### Computed electron affinity and band gap of selected films that contain tellurium

8 films that contain tellurium are listed below with their electron affinity and band gap. All values were calculated with PBEsol in SIESTA. The structures used here were first relaxed with r2SCAN.

| crystal | crystal structure | film | electron affinity (eV) | band gap (eV) |
|---|---|---|---|---|
| Cd3TeSe2(110) | Cmc2_1 | 4.3 Å | 3.45 | 2.41 |
| Zn4HgTe5(11-20) | R3m | 4.4 Å | 3.08 | 2.34 |
| Zn5TeSeS3(010) | Imm2 | 7.9 Å | 3.49 | 1.75 |
| Cd4Te2SeS(11-20) | R3m | 6.6 Å | 3.88 | 1.65 |
| ZnHg2Te3(010) | Imm2 | 6.7 Å | 3.57 | 1.41 |
| Cd5TeSe2S2(100) | I-4m2 | 8.6 Å | 4.19 | 1.29 |
| CdHgTeS(11-20) | R3m | 8.9 Å | 4.14 | 1.27 |
| Sn3TeSeS(11-20) | P3m1 | 4.2 Å | 3.58 | 1.13 |

In most cases, the electron affinity is smaller where the band gap is larger. Cd5TeSe2S2(100) runs against this: its band gap is larger than that of Sn3TeSeS(11-20) (1.29 eV against 1.13 eV), yet its electron affinity is larger (4.19 eV against 3.58 eV). The 5 crystals that contain sulfur have a mean electron affinity of 3.86 eV, the others one of 3.37 eV. Range of the electron affinity: from 3.08 eV for Zn4HgTe5(11-20) to 4.19 eV for Cd5TeSe2S2(100).